**Calculated formation energies of crystals of space group Fdd2**

Listed: formation energies of 9 crystals of space group Fdd2, computed with PBE in Quantum ESPRESSO. No calculation was needed for the mean atomic mass, which follows directly from the formula.

```
crystal  formation energy (eV/atom)  mean atomic mass (u)
PtF4                         -1.288                 54.21
HfSiGe                       -0.454                 93.07
TiGaSb                       -0.340                 79.78
GeS2                         -0.339                 45.58
GeSe2                        -0.264                 76.86
CoCuSb4                      -0.027                101.59
Au2Se3                        0.001                126.17
Au2S3                         0.060                 98.02
WSb2                          0.377                142.45
```

A tendency is seen: as the formation energy rises, the mean atomic mass mostly rises with it. The trend is not followed by GeS2 and HfSiGe. The formation energy of GeS2 is higher (-0.339 eV/atom, against -0.454 eV/atom for HfSiGe), while the mean atomic mass of GeS2, at 45.58 u, is lower than the 93.07 u of HfSiGe. WSb2 has the highest formation energy in the table, at 0.377 eV/atom. PtF4 has the lowest, at -1.288 eV/atom.